Crystals of space group P2/m: minimum direct gap, effective electron mass and refractive index

The following table gathers 19 crystals of space group P2/m. For each of them, the minimum direct gap, effective electron mass and refractive index were obtained by calculation with PBEsol in VASP.

| crystal | minimum direct gap (eV) | electron mass (mₑ) | long-wavelength refractive index |
|---|---|---|---|
| Sc2AlGa3N6 | 1.4 | 0.244 | 2.979 |
| Si3GeO8 | 3.8 | 0.457 | 1.914 |
| ScAl2GaN4 | 1.8 | 0.298 | 2.719 |
| Hf2SiGeO8 | 1.7 | 0.436 | 2.119 |
| SiGeSn2O8 | 1.4 | 0.228 | 2.082 |
| Mg4GeSnO8 | 3.1 | 0.310 | 1.884 |
| CaBrCl | 4.7 | 0.642 | 1.751 |
| GaInB2N4 | 2.2 | 0.555 | 2.332 |
| SiGe3O8 | 2.2 | 0.290 | 2.031 |
| Ti3GeO8 | 1.6 | 0.779 | 2.625 |
| Si3SnO8 | 3.0 | 0.412 | 1.944 |
| ZrHf2GeO8 | 2.6 | 0.552 | 2.199 |
| Y2GaInN4 | 1.8 | 0.204 | 3.006 |
| Zr2HfGeO8 | 1.8 | 0.629 | 2.224 |
| Mg4HfSnO8 | 3.5 | 0.390 | 1.905 |
| Mg4ZrSnO8 | 3.5 | 0.411 | 1.925 |
| ZrHf3O8 | 3.7 | 0.885 | 2.197 |
| ScInCu2O4 | 1.4 | 0.662 | 2.393 |
| YAl2InN4 | 1.5 | 0.306 | 2.828 |

Of all the crystals in the table, Y2GaInN4 has the highest refractive index, 3.006, and CaBrCl the lowest, 1.751. The refractive index tends to run against the minimum direct gap. Crystals whose minimum direct gap is larger mostly show a lower refractive index, though not in every case. Exceptions exist, and ScAl2GaN4 and SiGeSn2O8 provide one. Although ScAl2GaN4 has the larger minimum direct gap of the two, 1.8 eV against 1.4 eV, its refractive index of 2.719 is higher than that of SiGeSn2O8, 2.082. Y2GaInN4 and ScInCu2O4 also do not follow the tendency. With 1.8 eV, the minimum direct gap of Y2GaInN4 is larger than the 1.4 eV of ScInCu2O4, while the refractive index of Y2GaInN4, 3.006, is higher than that of ScInCu2O4, 2.393. Taking the 5 crystals that contain nitrogen on their own, we find a mean refractive index of 2.773. For the remaining crystals the mean is 2.085.